**A table of Debye temperature, formation energy and minimum optical phonon frequency for crystals of space group Cm**

We calculated the Debye temperature, formation energy and minimum optical phonon frequency of 16 crystals of space group Cm with MACE-MPA-0. The calculations used MACE. The table gives the results.

| crystal | elastic Debye temperature (K) | formation energy (eV/atom) | min. optical phonon at Γ (cm⁻¹) |
|---|---|---|---|
| In6Sb5As | 182 | -0.13 | 35.3 |
| ZrSiN2O | 502 | -1.72 | 126.8 |
| Y2SiSnO7 | 393 | -2.97 | 99.7 |
| Si3GeSn2 | 276 | 0.11 | 50.0 |
| Al5GaP3N3 | 503 | -0.70 | 79.2 |
| TaNb2VC2 | 414 | -0.52 | 119.7 |
| Cd6TeSe5 | 168 | -0.61 | 28.6 |
| NiCu4Ag | 318 | 0.09 | 109.1 |
| Co2Pt5IrSi8 | 376 | -0.66 | 52.0 |
| Al3InSbAs3 | 285 | -0.33 | 70.1 |
| MnFe4Ni11 | 493 | -0.06 | 76.1 |
| TaNbC2 | 419 | -0.23 | 102.3 |
| Hf2Ti2NbN5 | 528 | -1.63 | 99.2 |
| K3TaNb2O9 | 377 | -2.67 | 72.2 |
| Ta3V3B8 | 742 | -0.79 | 143.7 |
| La4S5O | 241 | -2.40 | 56.7 |

A trend links the two properties. When the minimum optical phonon frequency is higher, the Debye temperature is usually higher as well. An exception is NiCu4Ag. Its minimum optical phonon frequency of 109.1 cm⁻¹ is higher than the 76.1 cm⁻¹ of MnFe4Ni11. Its Debye temperature of 318 K is lower than the 493 K of MnFe4Ni11.

TaNb2VC2 and Al5GaP3N3 form another counterexample. The minimum optical phonon frequency of TaNb2VC2 is higher (119.7 cm⁻¹ against 79.2 cm⁻¹), while its Debye temperature is lower (414 K against 503 K). Ta3V3B8 has the highest Debye temperature, 742 K. Cd6TeSe5 has the lowest Debye temperature, 168 K.